Using PBE calculations run in VASP 6.6.1, the density of states near the Fermi level and mean nearest-neighbour distance were determined for 9 films with (111) faces. The results are shown below.

\begin{tabular}{lrrrr}
\hline
crystal & crystal structure & film & DOS within 0.2 eV of the Fermi level (states/eV per atom) & mean nearest-neighbour distance (Å) \\
\hline
Be2B(111) & antifluorite & 7.9 Å & 0.17 & 1.93 \\
Au(111) & fcc & 11.8 Å & 0.31 & 2.94 \\
Rh(111) & – & 9 Å, Rh at the surface & 1.64 & 2.68 \\
Ge2Sn(111) & – & 8 Å, Ge at the surface & 0.35 & 2.99 \\
Ni(111) & fcc & 6.1 Å & 1.90 & 2.46 \\
Ni3As4P2(111) & – & 10 Å, P at the surface & 0.38 & 2.49 \\
Ir2P(111) & – & 10 Å, Ir at the surface & 0.34 & 2.40 \\
Cs2TaCl6(111) & Fm-3m & 12.3 Å & 1.04 & 2.71 \\
Cu(111) & fcc & 12.6 Å & 0.32 & 2.56 \\
\hline
\end{tabular}

- The mean nearest-neighbour distance and the density of states near the Fermi level do not appear to be related in any consistent way for these crystals.
- The mean nearest-neighbour distance is nearly identical for Ni(111) and Ni3As4P2(111), at 2.46 Å and 2.49 Å, but their density of states near the Fermi level differs markedly, being 1.90 states/eV per atom and 0.38 states/eV per atom respectively.
- Among all entries, the highest density of states near the Fermi level is found for Ni(111) and the lowest density of states near the Fermi level for Be2B(111), with values of 1.90 states/eV per atom and 0.17 states/eV per atom respectively.